## Crystals that contain gallium: density, effective hole mass and effective electron mass

The table lists the calculated density, effective hole mass and effective electron mass of 9 crystals that contain gallium, obtained with PBE+D3(BJ) in the unnamed code.

| crystal | structure | density (g/cm³) | hole mass (mₑ) | electron mass (mₑ) |
|---|---|---|---|---|
| GaInSe2 | C2/m | 5.80 | 0.3 | 0.189 |
| GaIn3TeSe3 | Cm | 5.47 | 0.1 | 0.065 |
| Ga2TeSe | P6_3mc | 5.26 | 0.2 | 0.089 |
| Ga4TeSe3 | P3m1 | 5.17 | 0.2 | 0.086 |
| Ga2In2Se3S | P3m1 | 5.07 | 0.2 | 0.103 |
| Ga8Te2Se3S3 | P3m1 | 4.82 | 0.3 | 0.128 |
| Al5GaIn6Se6S6 | P31m | 4.30 | 0.3 | 0.196 |
| Al3GaTe2Se2 | P3m1 | 4.28 | 0.3 | 0.471 |
| GaS | P6_3/mmc | 3.92 | 0.4 | 0.579 |

GaInSe2 has the highest density in the table, at 5.80 g/cm³, and GaS the lowest, at 3.92 g/cm³. Crystals with a larger effective electron mass generally have a lower density. GaInSe2 departs from this: its effective electron mass is larger than that of Ga4TeSe3 (0.189 mₑ against 0.086 mₑ), yet its density is higher (5.80 g/cm³ against 5.17 g/cm³). For the 4 crystals that contain sulfur, the mean density is 4.53 g/cm³, against 5.20 g/cm³ for the others.